We computed electron affinity and ionisation energy with PBEsol in GPAW for 7 sheets that contain germanium, and the table gives the results. The structures used here had already been relaxed with rev-vdW-DF2.

| crystal | form | electron affinity (eV) | ionisation energy (eV) |
|---|---|---|---|
| TiGeO3 | 2 layers | 3.97 | 5.35 |
| Ge2SeS | 2 layers | 3.59 | 4.71 |
| MnGeCl6 | single layer | 5.44 | 6.19 |
| GeSnSe2 | 2 layers | 4.13 | 4.74 |
| GeBiSbTe4 | single layer | 4.26 | 5.11 |
| GeS | 3 layers | 3.62 | 4.95 |
| GeSe | 3 layers | 3.70 | 4.58 |

Looking at the electron affinity, MnGeCl6 sits at the top with 5.44 eV, while Ge2SeS is at the bottom with 3.59 eV. If you compare crystals two at a time, the one with the larger electron affinity mostly also has the higher ionisation energy. Look at GeSnSe2 and TiGeO3 to see that the rule is not strict: GeSnSe2 has a larger electron affinity (4.13 eV against 3.97 eV), but a lower ionisation energy (4.74 eV against 5.35 eV).